The table below lists the bulk modulus and Poisson's ratio of 12 crystals that contain nitrogen, which we calculate with LDA in GPAW.

```json
[
  {"crystal": "B2PN (P3m1)", "bulk modulus (GPa)": 232, "Poisson's ratio": 0.168},
  {"crystal": "B2PN (R3m)", "bulk modulus (GPa)": 234, "Poisson's ratio": 0.170},
  {"crystal": "ScAlN2 (R-3m)", "bulk modulus (GPa)": 248, "Poisson's ratio": 0.219},
  {"crystal": "TiTaCN (P4/mmm)", "bulk modulus (GPa)": 338, "Poisson's ratio": 0.227},
  {"crystal": "YAlIn2N4 (P2/m)", "bulk modulus (GPa)": 186, "Poisson's ratio": 0.255},
  {"crystal": "AlN (zinc blende)", "bulk modulus (GPa)": 213, "Poisson's ratio": 0.257},
  {"crystal": "Ti3InN4 (Pm-3m)", "bulk modulus (GPa)": 279, "Poisson's ratio": 0.259},
  {"crystal": "InBPN (P3m1)", "bulk modulus (GPa)": 146, "Poisson's ratio": 0.263},
  {"crystal": "ScInN2 (R-3m)", "bulk modulus (GPa)": 212, "Poisson's ratio": 0.266},
  {"crystal": "TaPbNO2 (P4/mmm)", "bulk modulus (GPa)": 228, "Poisson's ratio": 0.279},
  {"crystal": "Al2PN (P3m1)", "bulk modulus (GPa)": 123, "Poisson's ratio": 0.295},
  {"crystal": "Au3N (ReO3 type)", "bulk modulus (GPa)": 132, "Poisson's ratio": 0.406}
]
```

In most cases, a higher Poisson's ratio goes together with a lower bulk modulus. One departure is seen for TiTaCN, whose Poisson's ratio of 0.227 is higher than the 0.168 of B2PN (P3m1), while its bulk modulus of 338 GPa is higher than the 232 GPa of B2PN (P3m1). With 0.259 and 0.263, Ti3InN4 and InBPN hardly differ in Poisson's ratio. Their bulk moduli, 279 GPa and 146 GPa, differ clearly. Whether all of these crystals can be made remains open, since calculations of this kind do not show it. Some exist only on paper.